The table lists the lattice parameter a and formation energy of 9 crystals of space group Pmm2 that contain iridium, calculated with r2SCAN in GPAW 26.7.0.

\begin{tabular}{lrr}
\hline
crystal & a (Å) & formation energy (eV/atom) \\
\hline
PdIrSi2 & 3.0510 & -0.4873 \\
PtIrW2 & 2.7570 & -0.2630 \\
IrRu3 & 2.7136 & -0.0462 \\
PtIrSi2 & 3.3383 & -0.5584 \\
PtIrWMo & 2.7564 & -0.3094 \\
AgPt2IrMo4 & 2.7434 & -0.0948 \\
TaPtIrW & 2.7921 & -0.4133 \\
RhIr & 2.7097 & -0.0113 \\
PtIrRuW & 2.7610 & -0.1754 \\
\hline
\end{tabular}

Where the formation energy is higher, the lattice parameter a is mostly smaller. A counterexample is PtIrRuW, whose formation energy of −0.1754 eV/atom is higher than the −0.3094 eV/atom of PtIrWMo, while its lattice parameter a, 2.7610 Å, is larger than the 2.7564 Å found for PtIrWMo. In the table, the largest lattice parameter a belongs to PtIrSi2 (3.3383 Å) and the smallest lattice parameter a to RhIr (2.7097 Å).